So we have 12 crystals that contain ruthenium. For each, the table shows the density of states near the Fermi level, phonon-limited resistivity at 300 K, minimum optical phonon frequency and electron mean free path at 300 K, calculated with PBEsol. The code was the unnamed code.

```
crystal              DOS within 0.2 eV of the Fermi level (states/eV per atom)  resistivity from phonons at 300 K (μΩ cm)  min. optical phonon at Γ (cm⁻¹)  electron mean free path at 300 K (nm)
RuB2 (Pmmn)                                                                0.2                                      29.91                           137.16                                    8.1
Al3PtRhRu (P4mm)                                                           0.2                                       8.98                            92.51                                   37.7
Al3CoNiRu (P4mm)                                                           0.4                                      10.01                           139.83                                   21.2
Nb2RuMo (P4/mmm)                                                           0.5                                      13.05                           123.43                                   14.9
TaRuGe (P-6m2)                                                             0.5                                      25.16                           116.43                                    4.5
YRu2Si2 (I4/mmm)                                                           0.5                                      15.17                           142.29                                    8.7
Sc3Al3Ga2Ru (P-62m)                                                        0.5                                      27.31                           134.51                                    7.4
Al2RuMo5 (P-4m2)                                                           0.6                                      19.80                           137.40                                    6.0
AlCuIrRu (P3m1)                                                            0.6                                      23.17                            94.70                                    4.9
CuRuW2 (I4/mmm)                                                            0.8                                      46.32                            84.05                                    3.4
Nb2Ru (I4/mmm)                                                             0.9                                      36.35                           145.15                                    3.1
NiIrRu2 (P3m1)                                                             1.0                                       9.48                           108.88                                    6.9
```

For the minimum optical phonon frequency, the two ends are Nb2Ru at 145.15 cm⁻¹ and CuRuW2 at 84.05 cm⁻¹. What about the phonon-limited resistivity at 300 K and the minimum optical phonon frequency? In this table I don't see a clear link between them. A caveat. Not all of these crystals may be makeable. This kind of calculation does not say. Some are known only on paper.